The table lists the maximum zone-centre phonon frequency without LO shift and mean nearest-neighbour distance of 15 crystals that contain indium, calculated with PBEsol in VASP.

\begin{tabular}{lrrr}
\hline
crystal & structure & max. phonon at Γ, no LO shift (cm⁻¹) & mean nearest-neighbour distance (Å) \\
\hline
InNi2Sb & Heusler & 153.11 & 2.7291 \\
Al5InP6 & P31m & 443.58 & 2.3782 \\
In2BSb2P & I-4m2 & 488.15 & 2.4567 \\
GaInBiP & Pmm2 & 285.77 & 2.5468 \\
NbInGe2O6 & P4/mmm & 812.83 & 2.1113 \\
GaInTeSe & Fmmm & 247.70 & 2.6998 \\
K2InAgCl6 & Fm-3m & 293.50 & 2.7478 \\
YScInN3 & P3m1 & 587.42 & 2.3065 \\
In2Se2S & Imm2 & 331.24 & 2.4912 \\
AlInTe2 & I4/mcm & 329.69 & 2.8216 \\
LiInSe2 & Pna2\_1 & 351.90 & 2.5428 \\
TiInF4 & P-43m & 554.42 & 1.9742 \\
InAu3 & Fm-3m & 124.93 & 2.8594 \\
AlGaIn2Se6 & P-6m2 & 352.52 & 2.5669 \\
Ga5InSb3As3 & Cm & 251.68 & 2.5207 \\
\hline
\end{tabular}

Values of the mean nearest-neighbour distance lie between 1.9742 Å, for TiInF4, and 2.8594 Å, for InAu3. Where the mean nearest-neighbour distance is larger, the maximum zone-centre phonon frequency without LO shift is usually lower. The trend does not hold for AlInTe2 and GaInTeSe. Although the mean nearest-neighbour distance of AlInTe2 is larger (2.8216 Å compared with 2.6998 Å), its maximum zone-centre phonon frequency without LO shift is higher, at 329.69 cm⁻¹ against 247.70 cm⁻¹.